The band gap and effective electron mass of 8 sheets that contain tellurium follow. They were calculated with GPAW, using LDA. The geometries come from an earlier relaxation with r2SCAN.

| crystal | band gap (eV) | electron mass (mₑ) |
|---|---|---|
| VReTe4 | 0.60 | 0.9 |
| Mo4Te3Se4S | 1.24 | 0.6 |
| Mo4TeSe4S3 | 1.38 | 0.5 |
| Al2TeSe | 1.72 | 0.4 |
| Mo4TeSeS6 | 1.48 | 0.5 |
| Al8Te4Se3S | 1.58 | 0.4 |
| Al2TeS | 1.20 | 0.5 |
| Al8Te4SeS3 | 1.27 | 0.4 |

Of all entries, Al2TeSe has the largest band gap: 1.72 eV. At the other end is VReTe4, with 0.60 eV. The band gap and the effective electron mass tend to move in opposite directions. A larger band gap usually comes with a smaller effective electron mass. An exception: Mo4TeSeS6 has a larger band gap than Al8Te4SeS3 (1.48 eV against 1.27 eV). Its effective electron mass is larger all the same (0.5 mₑ against 0.4 mₑ).